### Band gaps of crystals that contain oxygen, calculated

Calculated values of band gaps follow for 9 crystals that contain oxygen. Method: BLYP. Program: SIESTA. Before these calculations, the structures were relaxed with r2SCAN. The mean atomic mass is not a calculated result. It follows from the formula.

\begin{tabular}{lrrr}
\hline
crystal & structure & band gap (eV) & mean atomic mass (u) \\
\hline
Mg2ZnO3 & P6\_3mc & 2.4 & 27.00 \\
CdSiGeSnO7 & P1 & 2.3 & 40.35 \\
SrCaTi2O6 & I-42m & 2.2 & 31.94 \\
LaAlO3 & R-3c & 4.0 & 42.78 \\
Na2TaNbO6 & Fm-3m & 1.9 & 41.58 \\
Rh2WO6 & P4\_2/mnm & 0.0 & 53.96 \\
Ti2FeRuO6 & Cm & 0.0 & 34.86 \\
Mg4Zn3O7 & R3m & 2.6 & 28.95 \\
MgFe4NiO8 & R3m & 0.0 & 31.03 \\
\hline
\end{tabular}

No clear link between the mean atomic mass and the band gap appears in these results.